This table collects calculated band gap, electron affinity and ionisation energy for 9 films with (110) faces that contain arsenic, obtained with PBEsol in VASP 6.6.1. The crystal structures were relaxed beforehand with a different method, PBE.

```
crystal          crystal structure                    film  band gap (eV)  electron affinity (eV)  ionisation energy (eV)
Mg2As2O7(110)                 C2/m                  15.5 Å           3.18                     4.4                    7.61
AlAs(110)              zinc blende                   4.1 Å           1.91                     3.8                    5.67
Cd2As2O7(110)                 C2/m                  11.1 Å           1.74                     5.6                    7.33
InAs(110)              zinc blende                   4.4 Å           1.46                     3.7                    5.14
Na2LiGaAs2(110)               Cmce                  13.9 Å           0.68                     3.5                    4.16
GaAs(110)              zinc blende                  18.3 Å           0.58                     4.3                    4.91
In2SbAs(110)                     –  9 Å, As at the surface           0.56                     4.2                    4.78
TlAs(110)                        –  9 Å, As at the surface           0.26                     4.5                    4.71
BAs(110)               zinc blende                  15.3 Å           0.23                     4.9                    5.12
```

The largest band gap in the table belongs to Mg2As2O7(110) (3.18 eV), the smallest to BAs(110) (0.23 eV). Most crystals with a higher ionisation energy also show a larger band gap, although the pattern is not strict.

Against this tendency, BAs(110) combines a higher ionisation energy than Na2LiGaAs2(110) (5.12 eV against 4.16 eV) with a band gap that is smaller (0.23 eV against 0.68 eV). With 5.14 eV and 5.12 eV, the ionisation energy of InAs(110) and BAs(110) is almost equal. Their band gap differs clearly, 1.46 eV for InAs(110) and 0.23 eV for BAs(110).